## Crystals of space group P-62m: formation energy and volume per atom

Below are the formation energy and volume per atom of 9 crystals of space group P-62m. The values come from rev-vdW-DF2 calculations done in CP2K, not from measurement. Unlike the other columns, the mean atomic mass is simply worked out from the formula.

```
crystal  formation energy (eV/atom)  volume per atom (Å³)  mean atomic mass (u)
Li2Ga                         -0.23                16.465                    28
ScAgSi                        -0.54                17.771                    60
NaSrAs                        -0.89                27.130                    62
NaSrSb                        -0.87                31.929                    77
GaAg2                         -0.04                17.123                    95
TaN                           -1.49                11.299                    97
GaIn2                          0.03                24.931                   100
TaAs                           0.11                20.201                   128
GaPt2                         -0.43                15.208                   153
```

Of all entries, NaSrSb has the largest volume per atom (31.929 Å³), while TaN has the smallest (11.299 Å³). In this table, the volume per atom and the mean atomic mass show no clear relation.